The table below lists the maximum atomic spin moment and gap between filled and empty levels of 6 point defects in crystals that contain titanium, all of which I calculated with r2SCAN+rVV10 in the unnamed plane-wave code. Before these calculations, I had relaxed the crystal structures with PBE.

```
crystal      crystal structure                             defect  max. spin moment of an atom (μB)  gap between filled and empty levels (eV)
BaSrTi2O6                 P4mm         Fe-doped, cell of 30 atoms                               3.2                                     0.000
ZrTiPb2O6                 Pmm2         Bi-doped, cell of 30 atoms                               0.3                                     0.000
Ti2Br3Cl3                    –  Pb-doped, sheet, cell of 32 atoms                               0.8                                     0.046
Ti2MnNiO6                   R3       Mn vacancy, cell of 39 atoms                               3.8                                     0.100
Ba2TiSnO6                 Pmm2         Fe-doped, cell of 40 atoms                               3.0                                     0.918
Ba4Ti2PtO10               Cmce  Li interstitial, cell of 35 atoms                               0.5                                     0.986
```

I split the table into the 3 crystals that contain barium and the rest. The first group has a mean gap between filled and empty levels of 0.635 eV, the second one of 0.049 eV. As far as this table shows, the maximum atomic spin moment does not follow the gap between filled and empty levels in any obvious way.